Mean nearest-neighbour distance and density of states near the Fermi level across a set of crystals of three elements

Calculated with HSE03 in the unnamed plane-wave code, the mean nearest-neighbour distance and density of states near the Fermi level of 14 crystals of three elements are collected in the table below.

| crystal | structure | mean nearest-neighbour distance (Å) | DOS within 0.2 eV of the Fermi level (states/eV per atom) |
|---|---|---|---|
| AlWO4 | Cmmm | 1.8964 | 0.066 |
| AuPd5C2 | C2 | 2.0530 | 0.260 |
| HfMo2N | Cmmm | 2.1353 | 0.587 |
| HfW2N | Cmmm | 2.1440 | 0.568 |
| ZrTa3C4 | Cmmm | 2.2317 | 0.255 |
| Ti2GeC | P6_3/mmc | 2.2642 | 0.309 |
| InCu2N | R-3m | 2.2699 | 0.354 |
| Ti2AlC | P6_3/mmc | 2.2900 | 0.261 |
| ZrHf3C4 | Cmmm | 2.3235 | 0.105 |
| Zn2InN | R-3m | 2.3553 | 0.237 |
| TiAl3Ni2 | P-3m1 | 2.4974 | 0.421 |
| Al3Ni2Ru | P-3m1 | 2.5016 | 0.386 |
| Al3Ni2Rh | P-3m1 | 2.5055 | 0.440 |
| CuAuSn | R-3m | 2.6164 | 0.293 |

No clear link between the density of states near the Fermi level and the mean nearest-neighbour distance appears among these crystals. Of the entries, 4 contain nitrogen, and their mean density of states near the Fermi level is 0.436 states/eV per atom, compared with 0.280 states/eV per atom for the remaining crystals.